### The ionisation energy, electron affinity and band gap of films with (11-20) faces from calculation

The table lists the ionisation energy, electron affinity and band gap of 11 films with (11-20) faces. All values were calculated with r2SCAN in VASP. Each crystal structure was first relaxed with PBE. The present values were calculated afterwards.

\begin{tabular}{lrrrrr}
\hline
crystal & crystal structure & film & ionisation energy (eV) & electron affinity (eV) & band gap (eV) \\
\hline
Al2Ga2BiSb2As(11-20) & – & 9 Å, As at the surface & 4.9 & 4.03 & 0.888 \\
Al2GaSb3(11-20) & P3m1 & 8.8 Å & 5.0 & 4.02 & 0.974 \\
Ca2Zn2SeS3(11-20) & P3m1 & 4.2 Å & 5.8 & 2.65 & 3.159 \\
Pb2PF(11-20) & R-3m & 8.3 Å & 4.2 & 3.51 & 0.657 \\
Ga5As4P(11-20) & R3m & 4.0 Å & 5.5 & 3.66 & 1.887 \\
AlGa2As3(11-20) & P3m1 & 8.1 Å & 5.4 & 3.98 & 1.393 \\
ScTlS2(11-20) & P6\_3/mmc & 7.6 Å & 4.9 & 2.81 & 2.127 \\
SrCuP(11-20) & P6\_3/mmc & 4.1 Å & 3.4 & 2.28 & 1.114 \\
LiAlO2(11-20) & R-3m & 5.7 Å & 6.3 & 2.11 & 4.202 \\
AlInSbP(11-20) & P3m1 & 4.3 Å & 5.6 & 3.63 & 1.992 \\
MgZnO2(11-20) & P3m1 & 9.9 Å & 6.0 & 3.46 & 2.522 \\
\hline
\end{tabular}

The band gap and the ionisation energy tend to rise together. This holds for most, though not necessarily all, entries. Compare ScTlS2(11-20) with AlGa2As3(11-20). ScTlS2(11-20) has the larger band gap of the two, 2.127 eV against 1.393 eV. Its ionisation energy is still lower, 4.9 eV against 5.4 eV. This pair is an exception.